None of the values in this table are measured. The Young's modulus and elastic constant C33 of these 12 crystals of space group R3m come from r2SCAN calculations carried out in the unnamed plane-wave code. The mean atomic mass in the table is not a calculated result. It follows directly from the chemical formula.

```
crystal    Young's modulus (GPa)  mean atomic mass (u)  C33 (GPa)
TaMoN                        160                    97     453.53
ZnSe                          77                    72     124.73
WMoGe                        133                   117     386.02
ZnTe                          64                    96      99.29
MgGaInSe4                     46                    75      52.64
TaVWC2                       397                    88     491.84
ZnGeN2                       217                    42     327.93
GaInSbP                       87                    84     122.60
ZnCdO2                        67                    52     221.08
MgTe                          36                    76      62.32
ZnS                           92                    49     149.74
Ti2GaNi2P                    227                    52     299.44
```

The highest Young's modulus in the table belongs to TaVWC2, at 397 GPa, and the lowest to MgTe, at 36 GPa. In most cases, going to a crystal with a higher Young's modulus also brings a higher elastic constant C33. GaInSbP and ZnCdO2 run against this: GaInSbP has the higher Young's modulus (87 GPa against 67 GPa), yet its elastic constant C33 is lower (122.60 GPa against 221.08 GPa).